**Calculated volume per atom and formation energy of crystals that contain tungsten**

The volume per atom and formation energy of 16 crystals that contain tungsten are shown below. They were computed with VASP at the r2SCAN+D3(BJ) level.

| crystal | volume per atom (Å³) | formation energy (eV/atom) |
|---|---|---|
| WSnSe2S2 (P-6m2) | 21.426 | -0.40 |
| WAsBr (P6_3mc) | 20.806 | -0.10 |
| W2Te3S (Pm) | 24.701 | -0.26 |
| Nb2W2SeS7 (P3m1) | 18.953 | -1.06 |
| WMoTe2Se2 (Pmn2_1) | 23.309 | -0.37 |
| Ta2WSe4S2 (P3m1) | 21.273 | -0.88 |
| NbW2MoSe8 (Pmm2) | 20.826 | -0.74 |
| NbWMo2S8 (Pmm2) | 18.179 | -1.08 |
| WSnS4 (Cm) | 20.798 | -0.42 |
| PtWTe4 (P2_1/m) | 26.558 | -0.18 |
| HfWSeS3 (P3m1) | 20.468 | -1.17 |
| W4Te5S3 (Pm) | 23.912 | -0.33 |
| WMo2Se6 (Cm) | 20.500 | -0.71 |
| TaWS4 (R3m) | 18.541 | -1.10 |
| WMo3Se2S6 (Imm2) | 18.554 | -0.95 |
| W2Mo2Te5S3 (Pm) | 23.014 | -0.46 |

The smallest volume per atom is found for NbWMo2S8, with 18.179 Å³. The largest is found for PtWTe4, with 26.558 Å³. Crystals with a higher formation energy mostly have a larger volume per atom as well. Compare WAsBr and WMoTe2Se2. The formation energy is -0.10 eV/atom for WAsBr and -0.37 eV/atom for WMoTe2Se2. The volume per atom is 20.806 Å³ for WAsBr and 23.309 Å³ for WMoTe2Se2. So WAsBr has the higher formation energy but the smaller volume per atom.